Surface energy and mean nearest-neighbour distance for films that contain arsenic

The table lists 11 films that contain arsenic. For each, it gives the surface energy and mean nearest-neighbour distance. The values were calculated with PET-MAD-S 1.6+D3(BJ) in UPET.

\begin{tabular}{lrrrr}
\hline
crystal & crystal structure & film & surface energy (J/m²) & mean nearest-neighbour distance (Å) \\
\hline
AlGaInAs3(11-20) & P3m1 & 4.2 Å & 0.661 & 2.4341 \\
Al3Ga2As5(100) & I-4m2 & 4.1 Å & 0.762 & 2.3959 \\
LiBeAs(100) & P4/nmm & 5.6 Å & 0.933 & 2.3354 \\
NbAs(110) & I4\_1md & 7.3 Å & 2.392 & 2.5465 \\
Al3GaAsP3(11-20) & R3m & 7.8 Å & 1.066 & 2.3389 \\
GaB2As3(100) & Imm2 & 3.6 Å & 0.930 & 2.0599 \\
In2AsP(11-20) & R3m & 8.5 Å & 0.755 & 2.5474 \\
AlIn2As2P(010) & Cm & 6.2 Å & 0.882 & 2.4505 \\
AlBSbAs(11-20) & R3m & 3.9 Å & 0.868 & 2.1512 \\
GaIn4As5(100) & Imm2 & 8.6 Å & 0.690 & 2.5471 \\
Ga2AsP(11-20) & P3m1 & 3.9 Å & 0.713 & 2.3210 \\
\hline
\end{tabular}

We looked for a link between surface energy and mean nearest-neighbour distance. The table showed none that was clear.